**Calculated energy above the bulk, band gap, ionisation energy and electron affinity of sheets that contain selenium**

For each of 7 sheets that contain selenium the table gives energy above the bulk, band gap, ionisation energy and electron affinity from PBE+D3(BJ) calculations run in VASP 6.6.1.

```
crystal              form  energy above the bulk (J/m²)  band gap (eV)  ionisation energy (eV)  electron affinity (eV)
HfPt3Se8         2 layers                         0.431           0.31                    5.01                   4.701
AlAuSe2          4 layers                         0.423           0.41                    4.75                   4.336
TiPtSnSe6        3 layers                         0.527           0.48                    5.37                   4.893
Re3Te2Se2Br      2 layers                         0.423           0.69                    5.72                   5.028
BiSb3Te2Se4  single layer                         0.414           0.89                    5.53                   4.637
Y2Se3            3 layers                         0.334           1.70                    6.44                   4.738
GeAsSe       single layer                         0.359           1.90                    5.64                   3.745
```

The band gap ranges from 0.31 eV for HfPt3Se8 to 1.90 eV for GeAsSe. In this table, a larger band gap usually comes with a lower energy above the bulk. Not every pair fits. Although the band gap of TiPtSnSe6 is larger than that of HfPt3Se8 (0.48 eV, 0.31 eV), its energy above the bulk, 0.527 J/m², is higher than the 0.431 J/m² of HfPt3Se8.